The ionisation energy and band gap of films with (100) faces

Below are calculated values for 11 films with (100) faces. The table gives the ionisation energy and band gap, computed with PBE in VASP.

```
crystal           crystal structure    film  ionisation energy (eV)  band gap (eV)
Si2CN4(100)                    Aea2   5.5 Å                     6.4          3.545
Mg3Br4F2(100)                I4/mmm  15.7 Å                     7.3          3.479
Li3PS4(100)                   I-42m   5.6 Å                     5.7          2.682
Na3Ag2Cl5(100)                 C2/m  22.9 Å                     6.6          2.359
GaIn4As5(100)                  Imm2   4.3 Å                     5.1          1.492
Tl2CdSnTe4(100)               I-42m   8.7 Å                     5.4          1.103
NbMnO4(100)                   I-4m2   3.9 Å                     6.6          1.090
In5SbAs2P2(100)                Imm2   8.7 Å                     4.9          0.927
Al3Ga2InSb6(100)                 C2  20.0 Å                     4.7          0.596
Si2GeC(100)                  Pmn2_1   6.9 Å                     4.8          0.369
Pb6SeS5(100)                   C2/m  19.2 Å                     4.4          0.346
```

The ionisation energy and the band gap tend to rise together. A higher ionisation energy usually comes with a larger band gap. NbMnO4(100) and Li3PS4(100) go against this. NbMnO4(100) has a higher ionisation energy (6.6 eV against 5.7 eV), yet its band gap is smaller (1.090 eV against 2.682 eV). The band gap is largest for Si2CN4(100) (3.545 eV) and smallest for Pb6SeS5(100) (0.346 eV).